Calculations with PBEsol in VASP provided the formation energy, density and mean nearest-neighbour distance of 7 crystals of space group Cmm2, which are listed in the table below. The mean atomic mass requires no calculation, since it is determined by the formula alone.

```
crystal	formation energy (eV/atom)	density (g/cm³)	mean nearest-neighbour distance (Å)	mean atomic mass (u)
Ta2NbW3	-0.029	16.820	2.7407	167.7
TiVW2Se8	-0.457	7.207	2.4400	91.5
Zr2Ta5NbSi4	-0.649	10.848	2.6221	107.7
ZrCoNi5Si6	-0.669	6.529	2.3618	47.1
Mg5Cd3S8	-1.115	3.180	2.4593	44.7
HfWGe2O8	-2.194	8.161	1.9434	53.0
HfTi2WO8	-2.923	7.284	1.9657	48.8
```

The highest formation energy in the table belongs to Ta2NbW3 (-0.029 eV/atom), the lowest to HfTi2WO8 (-2.923 eV/atom). In general, a larger mean nearest-neighbour distance goes with a higher formation energy, although the trend is not strict. The comparison of Zr2Ta5NbSi4 with TiVW2Se8 departs from the trend: the mean nearest-neighbour distance is 2.6221 Å for Zr2Ta5NbSi4 and 2.4400 Å for TiVW2Se8, but the formation energy is -0.649 eV/atom and -0.457 eV/atom, so Zr2Ta5NbSi4 has the lower value.